This entry collects calculated values of the formation energy, effective electron mass and effective hole mass for 15 crystals of space group Cm. All calculations were carried out in VASP 6.6.1 at the PBEsol level. These results do not indicate whether every crystal listed can be prepared. Some of them have not been made and exist only in calculations.

| crystal | formation energy (eV/atom) | electron mass (mₑ) | hole mass (mₑ) |
|---|---|---|---|
| AsP2N5 | -0.085 | 0.809 | 1.127 |
| Cd6Te5Se | -0.398 | 0.054 | 0.147 |
| Al3Ga2InAs6 | -0.335 | 0.065 | 0.144 |
| Mg5PbSe4S2 | -1.092 | 0.682 | 0.756 |
| Cs2IBrO6 | -0.955 | 0.672 | 1.175 |
| MgZn3Cd2O6 | -1.505 | 0.115 | 0.346 |
| Zn2TeSe | -0.517 | 0.085 | 0.190 |
| MgZnTe2 | -0.590 | 0.134 | 0.311 |
| ZrHfTi2O8 | -3.354 | 0.833 | 1.723 |
| Cd4TeS3 | -0.525 | 0.087 | 0.222 |
| ZnIn2TeSe3 | -0.491 | 0.091 | 0.185 |
| Ga5As4P | -0.329 | 0.042 | 0.116 |
| ScInO3 | -2.575 | 0.376 | 2.977 |
| AlGa2In2AsP4 | -0.324 | 0.088 | 0.195 |
| Sc5AlN6 | -1.810 | 0.407 | 0.360 |

- A tendency can be seen for the effective electron mass to be larger in those crystals whose effective hole mass is larger.
- The tendency does not hold for ScInO3 and AsP2N5. With an effective hole mass of 2.977 mₑ, ScInO3 exceeds AsP2N5 (1.127 mₑ) in this respect, but its effective electron mass of 0.376 mₑ is smaller than that of AsP2N5, which is 0.809 mₑ.
- Another case of this kind concerns Cd4TeS3 and ZnIn2TeSe3. The effective hole mass of Cd4TeS3 is larger, at 0.222 mₑ as opposed to 0.185 mₑ, while its effective electron mass is smaller, with 0.087 mₑ for Cd4TeS3 and 0.091 mₑ for ZnIn2TeSe3.
- Separating the 5 crystals that contain tellurium from the others gives mean effective electron mass values of 0.090 mₑ and 0.409 mₑ respectively.
- With 0.833 mₑ, ZrHfTi2O8 shows the largest effective electron mass of the set, while Ga5As4P, with 0.042 mₑ, shows the smallest.